**Crystals that contain antimony: calculated Poisson's ratio and estimated Vickers hardness**

Calculations with MACE-MPA-0 in MACE 0.3.16 supplied the Poisson's ratio and estimated Vickers hardness shown here for 8 crystals that contain antimony.

```
crystal,structure,Poisson's ratio,estimated Vickers hardness (GPa)
Ga6SbAs2P3,Pm,0.2745,5
Ga4InSb5,I-4,0.2841,4
GaInSb2,P3m1,0.2891,3
Ga2In2Sb3As,Pm,0.2950,3
GaIn2Sb3,Pm,0.3031,3
Al2InSb2As,Cm,0.3032,3
GaIn3Sb3P,Pm,0.3135,3
In6Sb5As,Cm,0.3175,3
```

In6Sb5As has the highest Poisson's ratio in the table, at 0.3175, and Ga6SbAs2P3 the lowest, at 0.2745. In general, a higher Poisson's ratio goes with a lower estimated Vickers hardness in this table.